Table of band gap, effective hole mass and effective electron mass: crystals of three elements

We calculated the band gap, effective hole mass and effective electron mass of 8 crystals of three elements with PBEsol, using GPAW. The results are collected in the table. Before these calculations, all structures were relaxed with r2SCAN. Mind that the mean atomic mass is not calculated here. It is fixed by the chemical formula.

```
crystal,band gap (eV),mean atomic mass (u),hole mass (mₑ),electron mass (mₑ)
BeCd2Se3 (P3m1),0.8,78.46,0.257,0.096
MgBe3Te4 (P-43m),2.2,70.22,0.316,0.391
Hf3SiO8 (Immm),2.5,57.63,1.760,0.766
BiVO4 (I4_1/amd),2.5,53.99,0.792,1.146
Ca3SeS2 (P-6m2),1.8,43.89,0.684,0.578
ZnTeO4 (P2/c),0.7,42.83,1.496,0.215
TiSiO4 (P-3m1),3.3,23.32,1.127,1.221
BeAl2C2 (P-3m1),0.9,17.40,0.495,0.397
```

On the whole, a larger band gap goes together with a larger effective electron mass in this table. The tendency does not hold for BeCd2Se3 and ZnTeO4. With 0.8 eV against 0.7 eV, BeCd2Se3 has the larger band gap, but with 0.096 mₑ against 0.215 mₑ, its effective electron mass is smaller.